### The maximum shift of a host atom and gap between filled and empty levels of cadmium interstitials

The table below lists the calculated maximum shift of a host atom and gap between filled and empty levels of 9 cadmium interstitials, obtained with r2SCAN in the unnamed plane-wave code.

```
crystal      crystal structure                             defect  max. shift of a host atom (Å)  gap between filled and empty levels (eV)
Cd2SiGeO6                   R3  Cd interstitial, cell of 41 atoms                          0.383                                     0.073
Cd5Hg2Te6Se               Imm2  Cd interstitial, cell of 29 atoms                          1.663                                     0.490
MgZnCdTe3                 P3m1  Cd interstitial, cell of 25 atoms                          0.129                                     0.224
Zn2CdO3                 Cmc2_1  Cd interstitial, cell of 25 atoms                          1.967                                     0.453
Cd3Hg3Te5S                  Cm  Cd interstitial, cell of 37 atoms                          3.066                                     0.497
Zn3Cd4SeS6                 R3m  Cd interstitial, cell of 43 atoms                          2.186                                     1.186
CdTe                  wurtzite  Cd interstitial, cell of 37 atoms                          0.125                                     0.393
Cd5HgSe5S                   R3  Cd interstitial, cell of 25 atoms                          2.681                                     0.904
Cd2SnO4                   Pbam  Cd interstitial, cell of 29 atoms                          0.336                                     0.000
```

Looking down the table, the crystals with a larger gap between filled and empty levels mostly show a larger maximum shift of a host atom as well. Not every crystal follows this pattern. Compare the Cd interstitial in Zn3Cd4SeS6 and the Cd interstitial in Cd3Hg3Te5S, whose gap between filled and empty levels values are 1.186 eV and 0.497 eV, respectively. Although the gap between filled and empty levels of the Cd interstitial in Zn3Cd4SeS6 is larger, its maximum shift of a host atom (2.186 Å) is smaller than that of the Cd interstitial in Cd3Hg3Te5S (3.066 Å).

Of all entries, the Cd interstitial in Zn3Cd4SeS6 shows the largest gap between filled and empty levels, 1.186 eV, and the Cd interstitial in Cd2SnO4 the smallest, 0.000 eV. The Cd interstitial in Cd5Hg2Te6Se and the Cd interstitial in Cd3Hg3Te5S have nearly the same gap between filled and empty levels (0.490 eV and 0.497 eV), yet their maximum shift of a host atom values differ clearly, at 1.663 Å and 3.066 Å.